Calculated density and band gap for crystals that contain nitrogen

Here we compare density and band gap for 13 crystals that contain nitrogen. The values come from calculations with r2SCAN+D3(BJ), run in GPAW 26.7.0.

```
crystal           density (g/cm³)  band gap (eV)
BN (wurtzite)                3.52          5.724
AlN (NiAs type)              4.07          5.718
AlGa2N3 (P3m1)               5.15          2.857
GaN (wurtzite)               6.00          2.380
MgSiN2 (P3m1)                3.11          2.252
B4PN3 (P-43m)                3.32          2.110
GaN (NiAs type)              7.25          1.824
CuH4C5SN3 (P2_1)             2.15          1.477
MgGeN2 (P3m1)                4.38          0.646
B4PN3 (P-6m2)                2.26          0.201
InBN2 (R3)                   5.25          0.167
InB5P3N3 (P3m1)              4.17          0.000
Sr2N (R-3m)                  3.58          0.000
```

Knowing the density of a crystal here does not help predict its band gap. Compare BN with Sr2N. Their density values, 3.52 g/cm³ and 3.58 g/cm³, nearly match. Their band gap values, 5.724 eV and 0.000 eV, clearly do not.